The table below lists the net spin moment per atom, density of states near the Fermi level and Fermi velocity of 7 crystals that contain iron, calculated with r2SCAN in VASP. The calculations start from structures previously relaxed with PBE. As a quantity determined by the formula, the mean atomic mass is not among the calculated results.

| crystal | net moment per atom (μB) | mean atomic mass (u) | DOS within 0.2 eV of the Fermi level (states/eV per atom) | mean Fermi velocity (×10⁵ m/s) |
|---|---|---|---|---|
| FeCoNi (P3m1) | 1.8 | 57.82 | 1.0 | 2.994 |
| FeNi (P4/nmm) | 1.7 | 57.27 | 0.8 | 3.394 |
| FeCo2Ni (Cmmm) | 1.8 | 58.10 | 0.8 | 3.411 |
| FeCu3 (P4/mmm) | 0.7 | 61.62 | 0.5 | 5.284 |
| FeB (Cmcm) | 0.9 | 33.33 | 0.5 | 3.811 |
| MnFeB2 (Amm2) | 1.0 | 33.10 | 0.4 | 4.018 |
| MgFeO2 (P4/mmm) | 0.9 | 28.04 | 0.3 | 4.465 |

As a rule, though with some exceptions, the Fermi velocity is lower for crystals whose net spin moment per atom is larger. Against this tendency, the Fermi velocity of FeCo2Ni is higher than that of FeNi, 3.411 ×10⁵ m/s as opposed to 3.394 ×10⁵ m/s, even though FeCo2Ni has the larger net spin moment per atom of the two (1.8 μB as opposed to 1.7 μB). The 3 crystals that contain nickel have a mean net spin moment per atom of 1.8 μB, compared with 0.9 μB for the rest.